Below are 14 crystals of four elements with their formation energy, mean nearest-neighbour distance, minimum direct gap and density. All values are calculated: PBE, run in CP2K 2026.2.

| crystal | structure | formation energy (eV/atom) | mean nearest-neighbour distance (Å) | minimum direct gap (eV) | density (g/cm³) |
|---|---|---|---|---|---|
| BaHf2PbO6 | P4/mmm | -3.02 | 2.252 | 3.576 | 9.132 |
| Sr2ScTaO6 | C2/m | -3.26 | 2.118 | 3.398 | 6.164 |
| Zr2HfTiO8 | I-4 | -3.36 | 1.979 | 3.395 | 6.601 |
| ZrHfTi2O8 | I-4 | -3.26 | 1.904 | 3.235 | 6.297 |
| SrCaTi2O6 | Amm2 | -3.13 | 2.022 | 2.474 | 4.348 |
| CaMg2CdS4 | Cm | -1.30 | 2.528 | 2.418 | 2.594 |
| CsRbTiCl6 | F-43m | -1.88 | 2.664 | 2.241 | 2.784 |
| MgCdSn2S4 | Amm2 | -0.61 | 2.571 | 1.712 | 3.611 |
| TaNbV2O10 | P4 | -2.56 | 1.740 | 1.708 | 4.657 |
| TaNbAl2O8 | Immm | -2.82 | 1.960 | 1.584 | 5.971 |
| HfSiGe2O8 | Pmmm | -2.15 | 1.900 | 1.263 | 6.481 |
| BaAlGeH | P3m1 | -0.53 | 2.167 | 1.145 | 4.519 |
| ScCuW2O8 | P2 | -2.27 | 1.895 | 0.948 | 7.161 |
| SnPbTeSe | Cm | -0.42 | 3.047 | 0.317 | 6.954 |

The minimum direct gap is largest for BaHf2PbO6, with 3.576 eV, and smallest for SnPbTeSe, with 0.317 eV. Where the formation energy is higher, the minimum direct gap is mostly smaller.

CaMg2CdS4 and TaNbAl2O8 go against this. CaMg2CdS4 has the higher formation energy (-1.30 eV/atom against -2.82 eV/atom), yet its minimum direct gap is larger: 2.418 eV against 1.584 eV. MgCdSn2S4 and ScCuW2O8 break the tendency too. MgCdSn2S4 has the higher formation energy (-0.61 eV/atom against -2.27 eV/atom), yet its minimum direct gap is larger (1.712 eV against 0.948 eV). I split the table: 4 crystals contain hafnium, with a mean minimum direct gap of 2.867 eV. The rest have a mean of 1.794 eV.